The table below lists band gap, maximum zone-centre phonon frequency without LO shift, birefringence and mean nearest-neighbour distance for 8 crystals that contain lanthanum, all calculated with LDA in VASP 6.6.1.

```
crystal,structure,band gap (eV),"max. phonon at Γ, no LO shift (cm⁻¹)","birefringence, extraordinary less ordinary index",mean nearest-neighbour distance (Å)
RbLaO2,R-3m,3.17,421,-0.163,2.551
LaScO3,P3m1,3.52,591,-0.053,2.165
KLaO2,R-3m,3.58,422,-0.210,2.517
La2O3,P-3m1,3.73,448,-0.009,2.403
LaAsO4,I4_1/amd,3.95,848,0.103,1.820
NaLaO2,R-3m,4.06,425,-0.258,2.447
La2AlGaO6,R-3,4.23,756,-0.039,1.999
LaYAl2O6,R32,4.49,777,-0.035,1.968
```

The maximum zone-centre phonon frequency without LO shift runs from 421 cm⁻¹ for RbLaO2 up to 848 cm⁻¹ for LaAsO4. The order by maximum zone-centre phonon frequency without LO shift is exactly the reverse of the order by mean nearest-neighbour distance. Where only one element changes down a group, the maximum zone-centre phonon frequency without LO shift goes down every time: NaLaO2 425 cm⁻¹, KLaO2 422 cm⁻¹, RbLaO2 421 cm⁻¹.

Calculated band gaps with LDA are, as a rule, smaller than what is measured.